## Density and Poisson's ratio of crystals of two elements

Listed below are the density and Poisson's ratio of 20 crystals of two elements. The values were calculated with MACE at the MACE-MPA-0 level.

```
crystal               density (g/cm³)  Poisson's ratio
AuS (rock salt)                 10.38             0.39
NiBi2 (P31m)                    10.63             0.36
ScC (rock salt)                  3.68             0.34
FeCu3 (Cu3Au type)               8.38             0.34
Al2Co (I4/mmm)                   4.96             0.33
NiS (rock salt)                  5.66             0.33
Rh2As (antifluorite)            10.00             0.32
CoCu (P4/mmm)                    8.88             0.31
Fe3Co2 (C2/m)                    8.11             0.31
NiIr (Imma)                     16.09             0.30
LiPb (CsCl type)                 7.78             0.29
Al4Rh3 (Cm)                      6.57             0.29
TiAl3 (Pmm2)                     3.32             0.29
PtRu9 (P-6m2)                   13.08             0.26
Al2O3 (R-3c)                     3.88             0.24
LaSb (rock salt)                 6.12             0.24
La3Al (Cu3Au type)               5.96             0.23
SrGa3 (Cu3Au type)               5.24             0.23
MnSb4 (C2/m)                     6.59             0.22
Ac3La (Cu3Au type)               7.87             0.22
```

A clear connection between Poisson's ratio and density cannot be established from these data. For the 3 crystals that contain lanthanum, the Poisson's ratio averages 0.23, against 0.30 for all other entries.